Listed in this table are 9 point defects in crystals that contain oxygen, together with their maximum gap near the Fermi level and maximum atomic spin moment. All values were calculated with BLYP using SIESTA. Structural relaxation preceded these calculations and was carried out with PBEsol.

| crystal | crystal structure | defect | max. gap near the Fermi level (eV) | max. spin moment of an atom (μB) |
|---|---|---|---|---|
| AlGaO3 | R3c | Pb-doped, cell of 40 atoms | 1.966 | 0.24 |
| HfSi2GeO8 | I-4 | Si vacancy (site 1 of 2), cell of 23 atoms | 2.580 | 0.69 |
| ZrTiMn2O6 | R3 | O interstitial, cell of 41 atoms | 0.264 | 4.42 |
| BaAlBO3F2 | P-62c | K-doped, cell of 48 atoms | 6.582 | 0.07 |
| Li2ZrWO6 | R3 | Nb-doped, cell of 40 atoms | 3.045 | 0.17 |
| Ba3HfTi2O9 | Cmm2 | P-doped, cell of 30 atoms | 1.184 | 0.56 |
| HfTiNi2O6 | R3 | Au-doped, cell of 40 atoms | 0.361 | 1.55 |
| LiHf2BiO6 | R3 | Ni-doped, cell of 40 atoms | 0.908 | 1.02 |
| AlFeO3 | R32 | Mn-doped, cell of 40 atoms | 0.591 | 3.72 |

At the upper end of the range in maximum atomic spin moment stands the O interstitial in ZrTiMn2O6, with 4.42 μB. At the lower end stands K-doped BaAlBO3F2, with 0.07 μB. Taken as a whole, the table shows a smaller maximum gap near the Fermi level for crystals whose maximum atomic spin moment is larger. An exception is found in the Si vacancy in HfSi2GeO8 and Pb-doped AlGaO3. The maximum atomic spin moment of the Si vacancy in HfSi2GeO8 is larger (0.69 μB against 0.24 μB), but its maximum gap near the Fermi level, at 2.580 eV, is larger than that of Pb-doped AlGaO3, at 1.966 eV.